# Computed band gap and density in a set of crystals that contain carbon

The table below lists band gap and density for 10 crystals that contain carbon, calculated with r2SCAN+D3(BJ) in VASP.

```
crystal          band gap (eV)  density (g/cm³)
SiC (Imm2)                 0.0            3.180
Hf2CO2 (I4/mmm)            0.0            8.681
GePb2C (P3m1)              0.0            8.389
Ti2CS2 (I4/mmm)            0.0            3.270
Ge5C3 (P-43m)              0.0            5.767
Si2SnC (I-42d)             0.3            4.628
GeSiC2 (P3m1)              2.6            4.668
CS2 (Pbcn)                 3.1            1.613
LiC2N3 (Cmcm)              4.3            1.867
SiC2N4 (Pn-3m)             4.8            1.229
```

The highest density in the table is that of Hf2CO2, at 8.681 g/cm³, and the lowest is that of SiC2N4, at 1.229 g/cm³. The data indicate that a lower density is usually found alongside a larger band gap. An exception is found in GeSiC2 and SiC: the band gap of GeSiC2 is larger (2.6 eV against 0.0 eV), but its density of 4.668 g/cm³ is higher than the 3.180 g/cm³ of SiC.